Calculated refractive index, band gap and density for crystals that contain oxygen

The following data cover 9 crystals that contain oxygen. For each, the table gives the refractive index, band gap and density, calculated with r2SCAN in the unnamed code.

```
crystal    structure  long-wavelength refractive index  band gap (eV)  density (g/cm³)
TaNbAg2O6        R-3                             2.548          1.890              8.0
Bi4IBr3O4         Pm                             2.453          2.580              7.5
SrCaTi2O6      I-42m                             2.377          2.588              4.6
Ba2Cu2O3        C2/m                             2.051          2.169              5.1
ScGaO3            Cm                             2.034          3.478              4.8
Ba2HfO4       I4/mmm                             2.017          3.837              7.3
MgTiO3          P4mm                             1.954          3.412              3.2
Ca3Ta2O8        R-3m                             1.845          4.795              5.4
GeSnO4        P6_3mc                             1.524          2.887              2.9
```

- The refractive index and the band gap tend to run in opposite directions here. Where the refractive index is higher, the band gap is mostly smaller.
- Ba2HfO4 and GeSnO4 show an exception. The refractive index is higher for Ba2HfO4 (2.017, against 1.524 for GeSnO4), yet the band gap of Ba2HfO4 is larger: 3.837 eV against 2.887 eV.
- The largest band gap in the table belongs to Ca3Ta2O8 (4.795 eV). The smallest band gap belongs to TaNbAg2O6 (1.890 eV).